Below are 15 crystals that contain cobalt with their transverse speed of sound, shear modulus and bulk modulus, each calculated with MACE-MPA-0 using MACE.

```
crystal               transverse speed of sound (km/s)  shear modulus (GPa)  bulk modulus (GPa)
CoNiRu (Pmm2)                                     3.43                117.0              227.23
AlCo2W (P4/mmm)                                   3.34                124.1              260.49
MnFe4Co3 (Cmmm)                                   3.34                 90.9              179.00
Co2Ni2Rh (Immm)                                   3.28                102.6              208.10
Lu2Co5RuB4 (Cmmm)                                 3.27                105.3              191.92
TaVCo6 (Cmmm)                                     3.06                 96.1              209.14
Co2Ni2IrSi10 (R3m)                                3.04                 53.3              179.59
V2FeCoNi6Pd6 (I-42m)                              2.95                 83.7              193.64
CoNi2Cu2 (R3m)                                    2.93                 76.5              168.54
MnCdCoSi (P4mm)                                   2.82                 61.1              110.92
SrCo2AsP (P4/mmm)                                 2.47                 36.0               88.82
Ta5CoMo4 (P4/mmm)                                 2.39                 77.8              247.72
CoCu2Ag (Cmmm)                                    2.31                 48.5              131.37
CoCu2AuSn4 (P2/m)                                 1.82                 29.9               78.34
CoCl2 (I-42d)                                     1.32                  4.4                6.88
```

The shear modulus and the transverse speed of sound tend to move in the same direction here, so crystals with a higher shear modulus generally have a higher transverse speed of sound. Compare Ta5CoMo4 and Co2Ni2IrSi10. The shear modulus is higher for Ta5CoMo4 (77.8 GPa against 53.3 GPa), but the transverse speed of sound of Ta5CoMo4 is lower (2.39 km/s against 3.04 km/s), contrary to the trend. The shear modulus is highest for AlCo2W, with 124.1 GPa, and lowest for CoCl2, with 4.4 GPa.